## Results for crystals of three elements: band gaps

We calculated band gaps for 7 crystals of three elements. The runs used sX-LDA in VASP 6.6.1. Results are in the table. The input structures had already been relaxed using PBEsol. Mean atomic mass comes from the chemical formula, not from the calculations.

```
crystal,band gap (eV),mean atomic mass (u)
HfTiO4 (P2_1/m),5.142,48.39
La2BiN (P4/nmm),0.000,125.20
ZrHfO4 (P2_1/m),5.808,55.62
Lu2BiN (P4/nmm),0.000,143.23
BaHgP (P6_3/mmc),0.000,122.96
Mg3BN3 (P4/mmm),0.663,17.96
HfSnO4 (P2_1/m),4.349,60.20
```

Grouped by whether they contain oxygen: mean band gap is 5.100 eV for the 3 that do and 0.166 eV for those that do not. Sorting by mean atomic mass roughly reverses the order by band gap. A higher mean atomic mass mostly means a smaller band gap. Compare ZrHfO4 and Mg3BN3. Mean atomic mass: 55.62 u and 17.96 u. Band gap: 5.808 eV and 0.663 eV. So ZrHfO4 has the higher mean atomic mass but the larger band gap.